**Point defects in crystals that contain copper and their calculated change in volume per atom and density of states near the Fermi level**

Listed here are 18 point defects in crystals that contain copper together with their change in volume per atom and density of states near the Fermi level, which were computed with PBEsol using VASP.

<table>
<tr><th>crystal</th><th>crystal structure</th><th>defect</th><th>change in volume (%)</th><th>DOS within 0.4 eV of the Fermi level (states/eV per atom)</th></tr>
<tr><td>MgCu4Sn</td><td>F-43m</td><td>Al-doped, cell of 24 atoms</td><td>-0.668</td><td>0.17</td></tr>
<tr><td>Al2NiCu</td><td>P4/mmm</td><td>12.5% Ag</td><td>1.643</td><td>0.24</td></tr>
<tr><td>Al2CuIr</td><td>P4/mmm</td><td>6.25% Zn</td><td>-0.042</td><td>0.27</td></tr>
<tr><td>SrCuP</td><td>P6_3/mmc</td><td>25% Ni</td><td>-0.986</td><td>0.28</td></tr>
<tr><td>NaCu2</td><td>cubic Laves</td><td>Cd-doped, cell of 24 atoms</td><td>3.320</td><td>0.29</td></tr>
<tr><td>Al3Ni2Cu</td><td>P4mm</td><td>Ga-doped, cell of 24 atoms</td><td>2.641</td><td>0.32</td></tr>
<tr><td>Cu2AuSn3</td><td>P6_3/mmc</td><td>In-doped, cell of 36 atoms</td><td>-0.152</td><td>0.33</td></tr>
<tr><td>ZnCu</td><td>CsCl type</td><td>Hf-doped, cell of 32 atoms</td><td>2.624</td><td>0.33</td></tr>
<tr><td>Mg6GaCu</td><td>Amm2</td><td>Li-doped, cell of 32 atoms</td><td>-0.254</td><td>0.33</td></tr>
<tr><td>Al4Cu</td><td>I4/mmm</td><td>12.5% Ge</td><td>1.508</td><td>0.35</td></tr>
<tr><td>Ba2CuO3</td><td>Immm</td><td>16.7% N</td><td>0.133</td><td>0.35</td></tr>
<tr><td>MgCuSi</td><td>P-62m</td><td>11.1% Mn</td><td>-2.490</td><td>0.37</td></tr>
<tr><td>Cu3Pt</td><td>Cu3Au type</td><td>Mn-doped, cell of 32 atoms</td><td>0.533</td><td>0.38</td></tr>
<tr><td>Ba2LaCu3O7</td><td>Pmmm</td><td>7.14% N</td><td>0.650</td><td>0.39</td></tr>
<tr><td>Cu3AsS4</td><td>P-43m</td><td>Se-doped, cell of 32 atoms</td><td>1.065</td><td>0.39</td></tr>
<tr><td>AlNiCu</td><td>I4mm</td><td>Ga-doped, cell of 27 atoms</td><td>0.204</td><td>0.43</td></tr>
<tr><td>Ni3Cu3Sn2</td><td>P-6m2</td><td>11.1% Co</td><td>-0.745</td><td>0.58</td></tr>
<tr><td>Co3Cu3Pt2</td><td>P4mm</td><td>12.5% Ir</td><td>-0.170</td><td>0.90</td></tr>
</table>

The change in volume per atom ranges from -2.490 % for MgCuSi with 11.1% Mn up to 3.320 % for Cd-doped NaCu2. The density of states near the Fermi level and the change in volume per atom show no clear relation to each other in this table. For the 3 crystals that contain magnesium, the mean change in volume per atom comes to -1.137 %, and for the others to 0.815 %.